Computed minimum direct gaps of crystals that contain sodium

For 15 crystals that contain sodium, the table gives the minimum direct gaps. These values come from calculations with r2SCAN, carried out in Quantum ESPRESSO. The structures used here were not relaxed with the same method. They had been relaxed earlier with PBE. The mean atomic mass is not a calculated result. It follows directly from the formula.

\begin{tabular}{lrr}
\hline
crystal & mean atomic mass (u) & minimum direct gap (eV) \\
\hline
Na7LiB4O10 (P1) & 16.87 & 4.28 \\
NaF (rock salt) & 20.99 & 6.97 \\
Na7AgB4O10 (P1) & 21.46 & 3.20 \\
Na3I2Cl (P-3m1) & 59.70 & 4.02 \\
NaLaTi2O6 (Amm2) & 35.36 & 3.02 \\
Na2TaNbO6 (P4mm) & 41.58 & 2.95 \\
Na2Ag2BrCl3 (Pmm2) & 56.00 & 2.81 \\
KNa7B4O10 (P1) & 18.33 & 4.23 \\
NaLiNb2S6 (R3) & 40.81 & 1.28 \\
NaC (I4\_1/acd) & 17.50 & 3.84 \\
Na5AgF6 (P2/m) & 28.07 & 3.15 \\
NaCuBr2 (P4/mmm) & 61.59 & 1.76 \\
NaLiCl2 (P4/mmm) & 25.21 & 6.18 \\
Na2AuP (Cmcm) & 68.48 & 0.57 \\
NaLiNbVS6 (R3) & 36.61 & 0.98 \\
\hline
\end{tabular}

- On the whole, crystals with a higher mean atomic mass have a smaller minimum direct gap, though there are exceptions.
- The tendency does not always hold. For Na3I2Cl the mean atomic mass is 59.70 u, for NaLaTi2O6 it is 35.36 u. The minimum direct gap of Na3I2Cl is 4.02 eV, which is larger than the 3.02 eV of NaLaTi2O6.
- The minimum direct gap spans from 0.57 eV for Na2AuP up to 6.97 eV for NaF.
- Averaged over the 3 crystals that contain niobium, the minimum direct gap comes to 1.74 eV. For the remaining crystals the mean is 3.67 eV.